### Calculated change in volume per atom and distance to the site's neighbours for point defects in crystals that contain phosphorus

This entry collects change in volume per atom and distance to the site's neighbours of 10 point defects in crystals that contain phosphorus, each obtained with PET-OMAD-S in UPET 0.3.1.

```
crystal	crystal structure	defect	change in volume (%)	mean distance to neighbours (Å)
GaInAsP	Cm	Si-doped, cell of 36 atoms	-1.8	2.3115
CaCuP	P6_3/mmc	25% Ge	3.4	2.3121
CdP2	Pna2_1	25% Au	-3.4	2.4241
Al7GaP8	Pm	As-doped, cell of 32 atoms	0.7	2.4362
In3As2P	Imm2	16.7% Ge	-2.6	2.4410
Ga3AsP2	Cm	8.33% Hg	1.6	2.4945
In2SbP	R3m	Mg-doped, cell of 28 atoms	-0.8	2.6644
GaInSbP	P3m1	Hg-doped, cell of 36 atoms	-1.0	2.6763
In4As3P	P-42m	Sn-doped, +1.6% biaxial strain in the (001) plane, cell of 32 atoms	1.5	2.7606
In3Sb2P	P3m1	Pb-doped, cell of 24 atoms	1.1	2.8832
```

Among these crystals, the largest distance to the site's neighbours belongs to Pb-doped In3Sb2P and the smallest distance to the site's neighbours to Si-doped GaInAsP. Knowing the change in volume per atom of a crystal here says little about its distance to the site's neighbours. Averaged over the 3 crystals that contain antimony, the distance to the site's neighbours is 2.7413 Å, compared with 2.4543 Å for the rest.